Point defects in crystals that contain silicon compared by distance to the site's neighbours, change in volume per atom and density of states near the Fermi level

This table gives distance to the site's neighbours, change in volume per atom and density of states near the Fermi level for 9 point defects in crystals that contain silicon. None of these values are measured. They come from PBE calculations carried out in the unnamed code.

| crystal | crystal structure | defect | mean distance to neighbours (Å) | change in volume (%) | DOS within 0.4 eV of the Fermi level (states/eV per atom) |
|---|---|---|---|---|---|
| Ti2Si3Ge | C2 | Hf-doped, cell of 36 atoms | 2.77 | 1.21 | 0.36 |
| TiTaNbSi6 | P2 | Ge-doped, cell of 36 atoms | 2.72 | 0.49 | 0.29 |
| W3Si4Ge2 | C2/m | Al-doped, cell of 27 atoms | 2.68 | 0.54 | 0.21 |
| VSi2 | P6_422 | Zn-doped, cell of 27 atoms | 2.61 | 0.83 | 0.46 |
| Ni4SiGe3 | Pm | 8.33% Al | 2.45 | -0.25 | 0.32 |
| Pd4Pt2Si2Ge | Amm2 | Ni-doped, cell of 36 atoms | 2.41 | -1.43 | 0.22 |
| Si5Ge3SnC3 | Cm | 8.33% P | 2.38 | -0.27 | 0.16 |
| Si2GeC | Pmc2_1 | 12.5% P | 2.33 | -0.68 | 0.14 |
| Si8GeC7 | Pm | In-doped, cell of 32 atoms | 2.20 | 2.82 | 0.02 |

The density of states near the Fermi level and the distance to the site's neighbours tend to go together in this table: a higher density of states near the Fermi level usually comes with a larger distance to the site's neighbours. The trend does not hold for Zn-doped VSi2 and Ge-doped TiTaNbSi6. The density of states near the Fermi level is 0.46 states/eV per atom for Zn-doped VSi2 and 0.29 states/eV per atom for Ge-doped TiTaNbSi6, while the distance to the site's neighbours is 2.61 Å and 2.72 Å respectively, so the distance to the site's neighbours of Zn-doped VSi2 is smaller.